**Crystals of space group R-3c: volume per atom, lattice parameter c and formation energy**

ABINIT calculations with PBE gave the volume per atom, lattice parameter c and formation energy of the 9 crystals of space group R-3c set out in the table. The mean atomic mass is not a calculated result. It follows directly from the formula.

| crystal | volume per atom (Å³) | mean atomic mass (u) | c (Å) | formation energy (eV/atom) |
|---|---|---|---|---|
| AlInO3 | 10.272 | 38 | 13.02 | −2.148 |
| Ga2O3 | 10.045 | 37 | 13.62 | −1.779 |
| In2O3 | 13.264 | 56 | 14.76 | −1.499 |
| TaAgO3 | 12.389 | 67 | 13.89 | −1.979 |
| ScInO3 | 12.686 | 42 | 14.25 | −2.379 |
| GaInO3 | 11.207 | 47 | 13.39 | −1.530 |
| Al2S3 | 17.541 | 30 | 16.46 | −1.040 |
| CdCO3 | 11.970 | 34 | 16.61 | −1.359 |
| YAlO3 | 10.326 | 33 | 12.74 | −3.261 |

Of the crystals listed, CdCO3 has the largest lattice parameter c, at 16.61 Å, whilst YAlO3 has the smallest, at 12.74 Å. Formation energy and lattice parameter c broadly go together here: a higher formation energy usually comes with a larger lattice parameter c. GaInO3 goes against this: its formation energy is higher than that of ScInO3 (−1.530 eV/atom against −2.379 eV/atom), yet its lattice parameter c is smaller (13.39 Å against 14.25 Å).